Using HSE06 in VASP 6.6.1, we calculated the electron affinity and ionisation energy of 9 films with (11-20) faces that contain tin, and the results are listed below. Structure relaxation was done separately, with PBEsol, ahead of the calculations reported here.

```json
[
  {"crystal": "Ge2SnSe3(11-20)", "crystal structure": "P3m1", "film": "6.0 Å", "electron affinity (eV)": 4.016, "ionisation energy (eV)": 4.75},
  {"crystal": "Ge4SnTe4Se(11-20)", "crystal structure": "R3m", "film": "8.4 Å", "electron affinity (eV)": 3.889, "ionisation energy (eV)": 4.86},
  {"crystal": "GeSn2Te2S(11-20)", "crystal structure": "P3m1", "film": "8.4 Å", "electron affinity (eV)": 3.867, "ionisation energy (eV)": 4.87},
  {"crystal": "KSn2AsBr2(11-20)", "crystal structure": "P-6m2", "film": "8.3 Å", "electron affinity (eV)": 3.320, "ionisation energy (eV)": 4.26},
  {"crystal": "Si3Ge2Sn(11-20)", "crystal structure": "P3m1", "film": "8.1 Å, H-capped", "electron affinity (eV)": 3.195, "ionisation energy (eV)": 5.02},
  {"crystal": "SiGeSn2(11-20)", "crystal structure": "R3m", "film": "6.4 Å, H-capped", "electron affinity (eV)": 3.184, "ionisation energy (eV)": 5.03},
  {"crystal": "Si3Sn(11-20)", "crystal structure": "P3m1", "film": "6.0 Å, H-capped", "electron affinity (eV)": 2.767, "ionisation energy (eV)": 5.54},
  {"crystal": "Si5Sn(11-20)", "crystal structure": "P3m1", "film": "4.0 Å, H-capped", "electron affinity (eV)": 2.718, "ionisation energy (eV)": 5.52},
  {"crystal": "Si2GeSn(11-20)", "crystal structure": "R3m", "film": "4.1 Å, H-capped", "electron affinity (eV)": 2.648, "ionisation energy (eV)": 5.42}
]
```

For electron affinity, the extremes are Ge2SnSe3(11-20) (4.016 eV), with the largest value, and Si2GeSn(11-20) (2.648 eV), with the smallest value. There is a general tendency for the ionisation energy to be lower in crystals whose electron affinity is larger. Counterexample: Ge4SnTe4Se(11-20), electron affinity 3.889 eV, ionisation energy 4.86 eV, against KSn2AsBr2(11-20), electron affinity 3.320 eV, ionisation energy 4.26 eV. The electron affinity is larger for Ge4SnTe4Se(11-20), the ionisation energy higher. Of the crystals listed, 5 contain silicon. Their mean electron affinity is 2.902 eV, while the others have a mean of 3.773 eV.